### The band gap, Young's modulus, minimum optical phonon frequency and density of states near the Fermi level of crystals that contain nitrogen

The table lists the band gap, Young's modulus, minimum optical phonon frequency and density of states near the Fermi level of 6 crystals that contain nitrogen. The values were calculated with r2SCAN in VASP.

```
crystal            band gap (eV)  Young's modulus (GPa)  min. optical phonon at Γ (cm⁻¹)  DOS within 0.2 eV of the Fermi level (states/eV per atom)
Ca6SiBiN2 (Fm-3m)            0.0                  111.9                             61.1                                                      0.491
VN (wurtzite)                0.0                  184.3                            125.2                                                      0.463
ZrTaCN (P4/mmm)              0.0                  467.8                            172.6                                                      0.314
ZrCrN2 (P4/mmm)              0.0                  380.6                            182.8                                                      0.326
HfTiN2 (P4/mmm)              0.0                  455.1                            206.5                                                      0.396
NbN (WC type)                0.0                  554.6                            520.6                                                      0.084
```

The Young's modulus and the density of states near the Fermi level tend to move in opposite directions. A higher Young's modulus usually goes with a lower density of states near the Fermi level. HfTiN2 and ZrCrN2 are an exception. HfTiN2 has the higher Young's modulus (455.1 GPa against 380.6 GPa). Yet its density of states near the Fermi level is higher, at 0.396 states/eV per atom against 0.326 states/eV per atom. Among these crystals, the Young's modulus is highest for NbN and lowest for Ca6SiBiN2. The values are 554.6 GPa and 111.9 GPa.